Films that contain titanium and their calculated surface energy and density of states near the Fermi level

Using ABINIT at the PBEsol level, the surface energy and density of states near the Fermi level were computed for 10 films that contain titanium, and the table below reports them.

| crystal | crystal structure | film | surface energy (J/m²) | DOS within 0.2 eV of the Fermi level (states/eV per atom) |
|---|---|---|---|---|
| Hf2TiC3(010) | Immm | 6.8 Å | 1.90 | 0.169 |
| TiRu2(001) | I4_1/amd | 17.6 Å | 2.67 | 1.244 |
| Ti2AlMo(110) | Heusler | 11.1 Å | 2.27 | 0.967 |
| TiC(001) | rock salt | 17.2 Å | 1.88 | 0.128 |
| TiAl2(001) | I4_1/amd | 6.0 Å | 1.75 | 0.429 |
| TiWSi4(110) | F222 | 4.0 Å | 2.18 | 0.593 |
| ZrTiSi2(100) | Pmn2_1 | 5.5 Å | 2.07 | 0.552 |
| Ti2C(11-20) | R-3m | 4.6 Å | 3.15 | 1.206 |
| TiSi(001) | Pnma | 7.4 Å | 2.69 | 1.035 |
| TiAlRu2(110) | Heusler | 8.5 Å | 2.57 | 0.694 |

Among all entries, Ti2C(11-20) shows the highest surface energy and TiAl2(001) the lowest surface energy, with values of 3.15 J/m² and 1.75 J/m² respectively. As a broad tendency, the crystals with a higher density of states near the Fermi level are also the ones with a higher surface energy, though not in every case. The comparison between TiRu2(001) and Ti2C(11-20) departs from this pattern, since TiRu2(001) has the higher density of states near the Fermi level, 1.244 states/eV per atom against 1.206 states/eV per atom, while its surface energy is lower, 2.67 J/m² against 3.15 J/m².